# Comparing crystals of space group P2 by lattice parameter a, Young's modulus and formation energy

Each of the 8 crystals of space group P2 in this table comes with its lattice parameter a, Young's modulus and formation energy, as calculated with PET-MAD-S 1.6 in UPET.

```
crystal,a (Å),Young's modulus (GPa),formation energy (eV/atom)
TiTaMoSi6,4.65,335,-0.4683
HfTiMoSi6,4.70,295,-0.4376
ZrTiTa4Si12,4.77,305,-0.4819
ZrTaSi2Ge2,5.04,232,-0.4122
Ta2SiGe2PbC2,5.06,71,0.3954
Zr2Hf2CN2,5.63,331,-1.5063
Si10GeSn5,5.79,97,0.1329
Si4GeSn3,5.87,88,0.1409
```

TiTaMoSi6 has the highest Young's modulus in the table, at 335 GPa, and Ta2SiGe2PbC2 the lowest, at 71 GPa. Crystals with a higher Young's modulus tend to have a lower formation energy, though not in every case. The trend does not hold for TiTaMoSi6 and ZrTiTa4Si12. With 335 GPa against 305 GPa, TiTaMoSi6 is the one whose Young's modulus is higher, but its formation energy is higher (-0.4683 eV/atom against -0.4819 eV/atom). Take TiTaMoSi6 and Zr2Hf2CN2. Their Young's moduli are almost equal, at 335 GPa and 331 GPa, while their formation energies, at -0.4683 eV/atom and -1.5063 eV/atom, are clearly different. The 4 crystals that contain germanium have a mean Young's modulus of 122 GPa, compared with 316 GPa for the rest.